### A table of crystals of space group I4_1/a: band gaps

Using LAK in VASP 6.6.1, we calculated the band gaps of 11 crystals of space group I4_1/a, and the results are collected in the table below. The crystal structures had already been relaxed with PBEsol before these calculations were made. The figure for mean atomic mass is no product of the calculations: the formula fixes it.

```
crystal	band gap (eV)	mean atomic mass (u)
AgO	0.226	61.9
SrMoO4	4.183	41.3
AgReO4	2.150	59.7
WBiO4	0.000	76.1
ZrHfO4	5.044	55.6
BiAsO4	3.620	58.0
ZrGeO4	4.814	38.0
BaMoO4	4.514	49.5
AuReO4	1.185	74.5
HfGeO4	5.283	52.5
WSbO4	0.000	61.6
```

On the whole, crystals with a higher mean atomic mass have a smaller band gap, though the rule is not strict. The comparison of ZrHfO4 with SrMoO4 goes against the trend. With 55.6 u to 41.3 u, ZrHfO4 has the higher mean atomic mass, but with 5.044 eV to 4.183 eV, its band gap is the larger of the two.